**Table of minimum direct gaps for crystals that contain oxygen**

Below you find the minimum direct gaps for 9 crystals that contain oxygen. The numbers are calculated values. We used rSCAN in GPAW 26.7.0. The structures used here come from an earlier relaxation with PBE. The mean atomic mass is listed for comparison. It is worked out from the formula alone.

```
crystal    structure  minimum direct gap (eV)  mean atomic mass (u)
Li8TiO6          R-3                     3.85                 13.29
SiO2          P3_221                     6.63                 20.03
Al2O3           R-3c                     6.73                 20.39
MgGa2SiO6      P-6m2                     1.00                 28.78
GeO2          P3_221                     3.89                 34.88
ZrGe3O8         C222                     2.79                 36.43
ScInCu2O4      P-3m1                     1.36                 43.86
SnO2          P3_221                     2.37                 50.24
WO3           P4/nmm                     0.89                 57.96
```

Crystals with a higher mean atomic mass tend to have a smaller minimum direct gap. The tendency does not always hold. For Al2O3 the mean atomic mass is 20.39 u, for Li8TiO6 it is 13.29 u. The minimum direct gap of Al2O3 is 6.73 eV, which is larger than the 3.85 eV of Li8TiO6. Of all crystals here, Al2O3 has the largest minimum direct gap: 6.73 eV. WO3 has the smallest minimum direct gap: 0.89 eV.